A look at band gap, maximum atomic spin moment and volume per atom in crystals that contain oxygen

For 8 crystals that contain oxygen, we calculated the band gap, maximum atomic spin moment and volume per atom. The calculations used PBE and were carried out in Quantum ESPRESSO 7.5.

```json
[
  {"crystal": "KNiP3O9", "structure": "R3", "band gap (eV)": 1.68, "max. spin moment of an atom (μB)": 1.6, "volume per atom (Å³)": 15.25},
  {"crystal": "BaSrMgReO6", "structure": "F-43m", "band gap (eV)": 0.00, "max. spin moment of an atom (μB)": 0.4, "volume per atom (Å³)": 13.06},
  {"crystal": "LaCrO3", "structure": "cubic perovskite", "band gap (eV)": 0.36, "max. spin moment of an atom (μB)": 2.3, "volume per atom (Å³)": 11.86},
  {"crystal": "La3Al2FeO9", "structure": "P4/mmm", "band gap (eV)": 0.00, "max. spin moment of an atom (μB)": 2.0, "volume per atom (Å³)": 11.22},
  {"crystal": "Cr2CuO4", "structure": "spinel", "band gap (eV)": 0.00, "max. spin moment of an atom (μB)": 2.2, "volume per atom (Å³)": 10.46},
  {"crystal": "MnNiO2", "structure": "P2/m", "band gap (eV)": 0.00, "max. spin moment of an atom (μB)": 3.9, "volume per atom (Å³)": 10.02},
  {"crystal": "Li3Ni3RuO8", "structure": "R-3m", "band gap (eV)": 0.00, "max. spin moment of an atom (μB)": 0.8, "volume per atom (Å³)": 9.60},
  {"crystal": "MnO2", "structure": "fluorite", "band gap (eV)": 0.00, "max. spin moment of an atom (μB)": 3.0, "volume per atom (Å³)": 9.10}
]
```

KNiP3O9 has the largest volume per atom in the table. The smallest belongs to MnO2. In most cases, the crystals with the larger volume per atom also show the larger band gap. The tendency does not hold for BaSrMgReO6 and LaCrO3. Of the two, BaSrMgReO6 has the larger volume per atom, at 13.06 Å³ compared with 11.86 Å³. But its band gap of 0.00 eV is smaller than the 0.36 eV of LaCrO3.